Degree of spin polarisation near the Fermi level and mean nearest-neighbour distance computed for crystals of four elements

The degree of spin polarisation near the Fermi level and mean nearest-neighbour distance given here for 9 crystals of four elements are results of PBE calculations carried out with SIESTA.

| crystal | structure | degree of spin polarisation (%) | mean nearest-neighbour distance (Å) |
|---|---|---|---|
| BaSrRuO4 | I4mm | 13.3 | 2.1884 |
| MnZnAlCu | P4mm | 19.7 | 2.5787 |
| SrCaMn2Bi4 | P4mm | 29.8 | 3.1182 |
| TaNbMnMo3 | R3m | 30.5 | 2.7344 |
| MnFeNi3Pd3 | P4mm | 51.4 | 2.5751 |
| MnTl2CoCl6 | P-3m1 | 71.3 | 2.6592 |
| Co2Ni4PdPt | Pmmm | 79.9 | 2.5714 |
| Sr2HfRuO6 | C2/m | 98.2 | 2.1277 |
| TiAl2GaSb4 | P-4m2 | 99.9 | 2.7152 |

TiAl2GaSb4 has the highest degree of spin polarisation near the Fermi level of the table, 99.9 %, and BaSrRuO4 the lowest, 13.3 %. For these crystals, the degree of spin polarisation near the Fermi level shows no clear dependence on the mean nearest-neighbour distance.